Listed below are the bulk modulus, estimated Vickers hardness and transverse speed of sound of 13 crystals that contain arsenic, as calculated with PET-MAD-S 1.6 in UPET.

| crystal | bulk modulus (GPa) | estimated Vickers hardness (GPa) | transverse speed of sound (km/s) |
|---|---|---|---|
| B3AsPN (P3m1) | 188.3 | 15 | 5.043 |
| Al3Ga3AsP5 (Pmm2) | 76.3 | 7 | 3.669 |
| Al4SbAsP2 (Amm2) | 67.1 | 6 | 3.423 |
| Ga5As2P3 (R3m) | 71.7 | 7 | 3.141 |
| Al4SbAs3 (P-43m) | 61.5 | 6 | 3.089 |
| GaAlAs2 (P-4m2) | 66.6 | 6 | 2.988 |
| Ga2InAsP2 (Imm2) | 68.8 | 6 | 2.897 |
| Al2Ga2SbAs3 (Pmm2) | 62.6 | 6 | 2.827 |
| Al5Sb3As2 (R3m) | 56.2 | 5 | 2.784 |
| Ga4SbAs2P (P3m1) | 62.7 | 6 | 2.780 |
| AlGa2Sb2As (C222_1) | 55.2 | 5 | 2.560 |
| Al2In4As5P (P3m1) | 62.4 | 5 | 2.499 |
| GaIn6As5N2 (R3m) | 69.0 | 4 | 2.247 |

Looking at the bulk modulus column, the values range from 55.2 GPa for AlGa2Sb2As up to 188.3 GPa for B3AsPN. In most cases, the crystal with the higher bulk modulus also has the higher estimated Vickers hardness. An exception: GaIn6As5N2 has a bulk modulus of 69.0 GPa and Al4SbAs3 one of 61.5 GPa, so the bulk modulus of GaIn6As5N2 is higher. Even so, the estimated Vickers hardness of GaIn6As5N2 (4 GPa) is lower than that of Al4SbAs3 (6 GPa).